For 8 crystals that contain calcium I calculated the band gaps with LDA, using FLEUR. The results are in the table. Structure relaxation was done earlier, with r2SCAN. The mean atomic mass column comes straight from the formula, not from the calculations.

```
crystal     structure  band gap (eV)  mean atomic mass (u)
Ca3ZnF8         Pm-3m           4.88                 28.13
SrCaO2         P4/mmm           3.19                 39.92
Ca2PbO4          Pbam           1.50                 50.19
CaTi2PbO6      P4/mmm           1.49                 43.90
BaCaCoWO6       F-43m           0.00                 51.62
Ca2SnPBr3      P4/mmm           0.00                 67.08
CaIn3      Cu3Au type           0.00                 96.13
CaHg2          P6/mmm           0.00                147.09
```

As a rule in this table, a larger band gap goes together with a lower mean atomic mass. An exception is Ca2PbO4: its band gap is larger than that of CaTi2PbO6 (1.50 eV against 1.49 eV), yet its mean atomic mass is higher (50.19 u against 43.90 u).